The table lists the minimum direct gaps of 11 crystals that contain silicon, calculated with B3PW91 in PySCF. The crystal structures were relaxed beforehand with PBEsol. Mean atomic mass is derived from composition and is not a calculated result.

| crystal | mean atomic mass (u) | minimum direct gap (eV) |
|---|---|---|
| Si3C5 (P-43m) | 18.0 | 2.86 |
| TiSiO4 (Cmmm) | 23.3 | 2.86 |
| Si2Ge (P-3m1) | 42.9 | 2.33 |
| Si3Ge (R3m) | 39.2 | 2.25 |
| SiGe (P3m1) | 50.4 | 1.89 |
| SiGe (Pmma) | 50.4 | 1.58 |
| SiGe3 (P-4m2) | 61.5 | 1.46 |
| Si7Sn (Pm) | 39.4 | 1.12 |
| SiGe7 (P3m1) | 67.1 | 0.96 |
| Si2Sn (P-3m1) | 58.3 | 0.89 |
| Si3Sn5 (P-43m) | 84.7 | 0.88 |

With almost equal mean atomic mass, 39.2 u for Si3Ge and 39.4 u for Si7Sn, the two differ clearly in minimum direct gap: 2.25 eV against 1.12 eV. Crystals with a higher mean atomic mass mostly have a smaller minimum direct gap.

SiGe (P3m1) and Si7Sn run against the tendency. SiGe (P3m1) has the higher mean atomic mass, 50.4 u against 39.4 u, yet the larger minimum direct gap, 1.89 eV against 1.12 eV. Averaged over the 3 crystals that contain tin, the minimum direct gap is 0.96 eV. Over the others it is 2.02 eV.